## Films with (110) faces: calculated density of states near the Fermi level and work function

Listed below are the calculated density of states near the Fermi level and work function of 11 films with (110) faces. The calculations were done with PBEsol in VASP.

```
crystal       crystal structure                     film  DOS within 0.2 eV of the Fermi level (states/eV per atom)  work function (eV)
ZrSi(110)                  Cmcm                    3.5 Å                                                       0.98                3.15
AlNi(110)             CsCl type                   14.2 Å                                                       0.50                4.84
FeCo(110)                     –  10 Å, Fe at the surface                                                       0.68                4.98
AlNi2Cu(110)               Pmm2                    4.2 Å                                                       0.71                4.88
Sc2TaN3(110)                  –  10 Å, Ta at the surface                                                       0.48                4.12
RaHf2(110)                    –  11 Å, Hf at the surface                                                       2.14                3.57
TiTaSi4(110)               C2/m                   10.2 Å                                                       0.50                3.71
Nb(110)                     bcc                    9.3 Å                                                       1.28                4.59
AgAu2(110)                    –   9 Å, Ag at the surface                                                       0.33                4.34
TaC(110)            zinc blende                   11.9 Å                                                       0.39                4.16
TaAl(110)                     –  12 Å, Al at the surface                                                       0.55                4.23
```

The largest work function in the table belongs to FeCo(110), with 4.98 eV, and the smallest work function to ZrSi(110), with 3.15 eV. For these crystals, the work function and the density of states near the Fermi level appear to vary independently of each other.